## Elastic constant C12, volume per atom and minimum direct gap across crystals of two elements

Below are 11 crystals of two elements. For each, elastic constant C12, volume per atom and minimum direct gap were computed with r2SCAN+D3(BJ) in GPAW 26.7.0.

\begin{tabular}{lrrrr}
\hline
crystal & structure & C12 (GPa) & volume per atom (Å³) & minimum direct gap (eV) \\
\hline
NaF & rock salt & 21 & 12.00 & 7.3 \\
Li3P & Fm-3m & 36 & 12.68 & 4.1 \\
Li3As & Fm-3m & 32 & 13.85 & 3.3 \\
Li3Bi & Fm-3m & 25 & 18.25 & 1.8 \\
KH & rock salt & 5 & 21.55 & 3.9 \\
AuCl & P4\_2/ncm & 24 & 24.56 & 2.1 \\
SiSe2 & I-42d & 0 & 25.39 & 2.8 \\
PBr3 & P6\_3 & 4 & 33.44 & 3.4 \\
SnBr4 & P-43m & 4 & 36.30 & 2.4 \\
PI3 & P6\_3 & 4 & 40.46 & 2.2 \\
Rb2Te & antifluorite & 10 & 50.85 & 2.6 \\
\hline
\end{tabular}

Where the elastic constant C12 is higher, the volume per atom is mostly smaller. Rb2Te and SiSe2 go against this. Rb2Te has the higher elastic constant C12 (10 GPa against 0 GPa) but the larger volume per atom (50.85 Å³ against 25.39 Å³). The elastic constant C12 ranges from 0 GPa for SiSe2 to 36 GPa for Li3P. The mean elastic constant C12 is 31 GPa for the 3 crystals that contain lithium, and 9 GPa for the rest.